### Calculated band gap, mean nearest-neighbour distance and energy above the bulk for single layers

Listed are 6 single layers with their band gap, mean nearest-neighbour distance and energy above the bulk, as calculated in VASP 6.6.1 with HSE06+D3.

| crystal | band gap (eV) | mean nearest-neighbour distance (Å) | energy above the bulk (J/m²) |
|---|---|---|---|
| V2Pd3S8 | 2.78 | 2.16 | 0.278 |
| AsSe2 | 2.63 | 2.36 | 0.200 |
| MgPSe3 | 3.09 | 2.30 | 0.201 |
| SbSe2 | 1.69 | 2.49 | 0.267 |
| SiBiTe3 | 1.97 | 2.60 | 0.197 |
| BiSe2 | 1.85 | 2.56 | 0.316 |

In most pairs of crystals, the one with the larger band gap had the smaller mean nearest-neighbour distance. Against this tendency, SiBiTe3 had a larger band gap than SbSe2 (1.97 eV and 1.69 eV) but a larger mean nearest-neighbour distance (2.60 Å and 2.49 Å). At the top of the range in mean nearest-neighbour distance stood SiBiTe3 with 2.60 Å, and at the bottom V2Pd3S8 with 2.16 Å.